## Minimum optical phonon frequency, density, mean nearest-neighbour distance and elastic constant C12: values for crystals of space group I-4

Listed here are 9 crystals of space group I-4 with their minimum optical phonon frequency, density, mean nearest-neighbour distance and elastic constant C12. The values were calculated with PET-OMAD-S, using UPET 0.3.1.

```json
[
  {"crystal": "Li3TlH8N4", "min. optical phonon at Γ (cm⁻¹)": 16.5, "density (g/cm³)": 2.89, "mean nearest-neighbour distance (Å)": 1.33, "C12 (GPa)": 11},
  {"crystal": "AlPO4", "min. optical phonon at Γ (cm⁻¹)": 116.2, "density (g/cm³)": 2.14, "mean nearest-neighbour distance (Å)": 1.57, "C12 (GPa)": -26},
  {"crystal": "BaSrWMoO8", "min. optical phonon at Γ (cm⁻¹)": 68.5, "density (g/cm³)": 5.67, "mean nearest-neighbour distance (Å)": 1.93, "C12 (GPa)": 57},
  {"crystal": "AlPS4", "min. optical phonon at Γ (cm⁻¹)": 95.2, "density (g/cm³)": 2.34, "mean nearest-neighbour distance (Å)": 2.09, "C12 (GPa)": 2},
  {"crystal": "AlPSe4", "min. optical phonon at Γ (cm⁻¹)": 56.6, "density (g/cm³)": 4.08, "mean nearest-neighbour distance (Å)": 2.26, "C12 (GPa)": 2},
  {"crystal": "InCuSn2P4", "min. optical phonon at Γ (cm⁻¹)": 70.9, "density (g/cm³)": 4.86, "mean nearest-neighbour distance (Å)": 2.37, "C12 (GPa)": 58},
  {"crystal": "NaGaSnS4", "min. optical phonon at Γ (cm⁻¹)": 70.9, "density (g/cm³)": 3.14, "mean nearest-neighbour distance (Å)": 2.37, "C12 (GPa)": 12},
  {"crystal": "MoSnSe4", "min. optical phonon at Γ (cm⁻¹)": 15.1, "density (g/cm³)": 4.92, "mean nearest-neighbour distance (Å)": 2.40, "C12 (GPa)": 11},
  {"crystal": "GaIn2SbAs4", "min. optical phonon at Γ (cm⁻¹)": 33.2, "density (g/cm³)": 5.30, "mean nearest-neighbour distance (Å)": 2.56, "C12 (GPa)": 45}
]
```

As a rule, though not without exceptions, the crystals whose elastic constant C12 is higher also have the higher density. One exception is Li3TlH8N4: its elastic constant C12 of 11 GPa is higher than the 2 GPa of AlPSe4, but its density, 2.89 g/cm³, is lower than that of AlPSe4, 4.08 g/cm³. Another exception concerns InCuSn2P4 and GaIn2SbAs4. Of the two, InCuSn2P4 has the higher elastic constant C12, 58 GPa as opposed to 45 GPa, whereas its density is lower: 4.86 g/cm³ for InCuSn2P4 and 5.30 g/cm³ for GaIn2SbAs4.